# Computed degree of spin polarisation near the Fermi level, density and mean nearest-neighbour distance, crystals of three elements

For each of 6 crystals of three elements, the degree of spin polarisation near the Fermi level, density and mean nearest-neighbour distance were calculated with MS2 using GPAW 26.7.0 and are given in the table below.

```
crystal      structure  degree of spin polarisation (%)  density (g/cm³)  mean nearest-neighbour distance (Å)
CsCuCl3       P6_3/mmc                            100.0              3.7                                2.673
CrCo2Ge        Heusler                            100.0              8.8                                2.463
Fe2Co5Ni        P4/mmm                             57.1              8.8                                2.473
TiTaSi    half-Heusler                             36.6              7.5                                2.649
MnAu2Sn        Heusler                             31.2             13.1                                2.861
Mn2TeSe         P4/mmm                             16.0              6.0                                2.794
```

Sorting by degree of spin polarisation near the Fermi level shows a tendency: a higher degree of spin polarisation near the Fermi level is usually paired with a smaller mean nearest-neighbour distance. One exception is CsCuCl3 against Fe2Co5Ni: CsCuCl3 has the higher degree of spin polarisation near the Fermi level (100.0 % against 57.1 %), yet its mean nearest-neighbour distance is larger (2.673 Å against 2.473 Å).